### Crystals of two elements: calculated formation energies

Calculated values of the formation energies for 13 crystals of two elements are summarized below. The calculations used r2SCAN as implemented in GPAW 26.7.0. Only the mean atomic mass is not a computed quantity here, as it is determined by the formula.

```
crystal            mean atomic mass (u)  formation energy (eV/atom)
TiN (zinc blende)                    31                      -1.614
YAs (CsCl type)                      82                      -1.256
ReB2 (P6_3/mmc)                      69                      -0.466
RhSn (P2_13)                        111                      -0.461
TaC (zinc blende)                    96                      -0.264
CrB4 (Pnnm)                          19                      -0.260
Re3B (Cmcm)                         142                      -0.226
SrC2 (I4/mmm)                        37                      -0.206
GaRu3 (I4/mmm)                       93                      -0.019
TiMo (CsCl type)                     72                      -0.010
Cu5Sn (R32)                          73                       0.040
Si2C (P3m1)                          23                       0.556
WSi2 (fluorite)                      80                       0.603
```

The formation energy ranges from -1.614 eV/atom for TiN to 0.603 eV/atom for WSi2. Within this table, the mean atomic mass and the formation energy show no clear relation.